# Summary of computed change in volume per atom and distance to the site's neighbours for point defects in crystals that contain nitrogen

The following table contains the calculated change in volume per atom and distance to the site's neighbours for 12 point defects in crystals that contain nitrogen. All values were obtained with PBE in GPAW.

```
crystal    crystal structure                      defect  change in volume (%)  mean distance to neighbours (Å)
TaNbN2                 P-6m2                       25% V                 −2.16                           2.1736
BaNa4N2             I4_1/amd   O-doped, cell of 28 atoms                  0.00                           2.2340
Ti2CN                   Imm2                       25% O                  0.13                           2.2312
Zr4C3N                 Pm-3m   F-doped, cell of 32 atoms                  0.56                           2.4800
Al3InN4                 P3m1                     12.5% C                  0.92                           2.1269
Zn2GeSnN4                 Pc                     12.5% C                  1.04                           2.0662
ZrN                rock salt   F-doped, cell of 32 atoms                  1.28                           2.4886
TaNb5N6                 Pmm2                      20% Hf                  1.62                           2.2801
InN                 wurtzite                      25% Sn                  2.01                           2.1706
ScAlGa2N4              P-42m  Sn-doped, cell of 32 atoms                  3.17                           2.1176
RuMoN2              P6_3/mmc                      25% Sn                  8.17                           2.7081
Ta3NbN4                 Cmm2                       25% S                 10.99                           2.3661
```

A comparison of the distance to the site's neighbours with the change in volume per atom revealed no systematic connection for these crystals.